The table lists 9 crystals of space group Immm with their bulk modulus and mean nearest-neighbour distance. All values were calculated with MACE-MPA-0 in MACE 0.3.16.

| crystal | bulk modulus (GPa) | mean nearest-neighbour distance (Å) |
|---|---|---|
| Pb3SeS2 | 48 | 3.0153 |
| Y3As2P | 80 | 2.8731 |
| Ta3WSi8 | 215 | 2.6464 |
| Fe3Pd | 166 | 2.5101 |
| Y2Sc3N5 | 187 | 2.3020 |
| Sc3Al2N5 | 218 | 2.1304 |
| TaNbRu2O8 | 202 | 2.0179 |
| Ti2GeSnO8 | 187 | 1.9472 |
| ReB4 | 295 | 1.8885 |

An inverse trend is visible. Crystals with a larger mean nearest-neighbour distance mostly show a lower bulk modulus. Compare Ta3WSi8 and Ti2GeSnO8. The mean nearest-neighbour distance of Ta3WSi8 is larger, at 2.6464 Å against 1.9472 Å. Yet its bulk modulus is higher: 215 GPa against 187 GPa. Of all entries, Pb3SeS2 has the largest mean nearest-neighbour distance (3.0153 Å). At the other end stands ReB4, with 1.8885 Å.